**Calculated minimum direct gaps of crystals that contain scandium**

This entry collects the minimum direct gaps of 9 crystals that contain scandium. The values are results of B3LYP calculations performed with VASP. These calculations start from structures that had been relaxed with r2SCAN. The mean atomic mass given in the table is determined by the composition alone and does not derive from the calculations.

| crystal | minimum direct gap (eV) | mean atomic mass (u) |
|---|---|---|
| ScInO3 (R3m) | 4.12 | 41.55 |
| YScGa4N6 (Cm) | 4.37 | 41.40 |
| Sc2BN3 (P3m1) | 3.55 | 23.79 |
| Sc2TaNbO8 (C2) | 5.48 | 40.98 |
| ScInN2 (Cm) | 2.47 | 46.95 |
| La2ScAlO6 (P4/mmm) | 4.83 | 44.58 |
| ScBiO3 (R3m) | 3.12 | 60.39 |
| Rb2KScF6 (Fm-3m) | 8.91 | 36.90 |
| Sc5InN6 (P-6m2) | 2.81 | 35.30 |

No clear relation between the mean atomic mass and the minimum direct gap can be discerned in this table. The largest minimum direct gap in the table belongs to Rb2KScF6 (8.91 eV). The smallest is that of ScInN2 (2.47 eV). A mean minimum direct gap of 3.30 eV is found for the 4 crystals that contain nitrogen, and one of 5.29 eV for all other crystals in the table.